**Project table of crystals of four elements with effective hole mass and band gap**

We ran BLYP calculations in SIESTA on 12 crystals of four elements and collected their effective hole mass and band gap in the table below. The atomic positions and cell shapes used here were obtained earlier with r2SCAN. The mean atomic mass column is taken from the formula, not from any of the runs.

<table>
<tr><th>crystal</th><th>hole mass (mₑ)</th><th>band gap (eV)</th><th>mean atomic mass (u)</th></tr>
<tr><td>HfSi2GeO8 (P3m1)</td><td>1.721</td><td>4.095</td><td>36.27</td></tr>
<tr><td>HfSi2SnO8 (Imm2)</td><td>1.647</td><td>2.905</td><td>40.11</td></tr>
<tr><td>Na2Mg2SbP (Cm)</td><td>0.385</td><td>0.537</td><td>41.22</td></tr>
<tr><td>Na4Mg4Sb3P (Cm)</td><td>0.279</td><td>0.628</td><td>48.79</td></tr>
<tr><td>ZrHf2TiO8 (R3m)</td><td>0.745</td><td>2.010</td><td>52.01</td></tr>
<tr><td>ZrHf2GeO8 (R3m)</td><td>1.118</td><td>2.249</td><td>54.07</td></tr>
<tr><td>MgZnCd2S4 (P3m1)</td><td>0.493</td><td>1.654</td><td>55.34</td></tr>
<tr><td>SrAgSF (P4/nmm)</td><td>0.827</td><td>1.402</td><td>61.64</td></tr>
<tr><td>SrCaCd4P4 (C2/m)</td><td>0.174</td><td>0.914</td><td>70.12</td></tr>
<tr><td>MgZn3CdSe5 (Imm2)</td><td>0.306</td><td>1.377</td><td>72.77</td></tr>
<tr><td>BaCd2AsP (P4mm)</td><td>0.376</td><td>0.409</td><td>93.61</td></tr>
<tr><td>Ti4PdPt3Sn4 (P-43m)</td><td>0.806</td><td>0.756</td><td>113.16</td></tr>
</table>

No crystal in the table has an effective hole mass above that of HfSi2GeO8 (1.721 mₑ) or below that of SrCaCd4P4 (0.174 mₑ). There is a rough trend in the table: a larger band gap mostly comes with a larger effective hole mass. Take SrCaCd4P4 (band gap 0.914 eV, effective hole mass 0.174 mₑ) and Na2Mg2SbP (band gap 0.537 eV, effective hole mass 0.385 mₑ). The first has the larger band gap, but its effective hole mass is smaller, which goes against the trend. Split the table in two: the 4 crystals that contain hafnium average 1.308 mₑ in effective hole mass, and the rest average 0.456 mₑ.